For 12 crystals that contain cadmium, we calculated transverse speed of sound and bulk modulus with MACE-MPA-0+D3(BJ) in MACE 0.3.16. The results are in the table.

```
crystal       structure  transverse speed of sound (km/s)  bulk modulus (GPa)
Sc4ZnCdO8         F-43m                              3.58                 156
Sc2CdO4          spinel                              3.24                 144
ZnCdSiO4           Pmma                              3.14                 161
ZnCdGeO4           Pmma                              2.97                 148
Mg2Zn3CdO6           Cm                              2.63                 122
Mg2ZnCdO4            Pm                              2.63                 112
MgCdGe2P4           I-4                              2.45                  80
CdBi2O6          Pmn2_1                              2.43                  95
Zn2Cd2Te3Se        Fmm2                              1.67                  48
MgZnCd2Te4           Cm                              1.55                  41
Cd8Te6SeS          Pmm2                              1.45                  42
Cd4Hg4Te6SeS       Pmm2                              1.35                  41
```

The transverse speed of sound is highest for Sc4ZnCdO8, with 3.58 km/s, and lowest for Cd4Hg4Te6SeS, with 1.35 km/s. Crystals with a higher bulk modulus mostly have a higher transverse speed of sound as well. Compare ZnCdSiO4 and Sc4ZnCdO8. ZnCdSiO4 has a higher bulk modulus (161 GPa, against 156 GPa for Sc4ZnCdO8), but a lower transverse speed of sound (3.14 km/s, against 3.58 km/s). The mean transverse speed of sound is 1.50 km/s for the 4 crystals that contain tellurium and 2.88 km/s for the rest.